Computed lattice parameter c and bulk modulus across crystals of space group Pmn2_1 that contain nitrogen

For 10 crystals of space group Pmn2_1 that contain nitrogen, lattice parameter c and bulk modulus were computed with VASP at the PBEsol level and are collected below.

| crystal | c (Å) | bulk modulus (GPa) |
|---|---|---|
| ScGaN2 | 5.127 | 156.98 |
| ScInN2 | 4.915 | 141.16 |
| B2PN | 4.717 | 228.32 |
| HfTiN | 5.072 | 205.77 |
| RuAsN | 4.689 | 239.56 |
| GaBPN | 5.269 | 170.74 |
| AlGaPN | 5.657 | 114.16 |
| Al2PN | 5.500 | 119.32 |
| Ga2PN | 5.699 | 115.87 |
| TiWN | 4.681 | 288.39 |

Where the lattice parameter c is larger, the bulk modulus is usually lower. This does not hold for GaBPN and ScInN2: GaBPN has the larger lattice parameter c (5.269 Å against 4.915 Å), but its bulk modulus is higher (170.74 GPa against 141.16 GPa).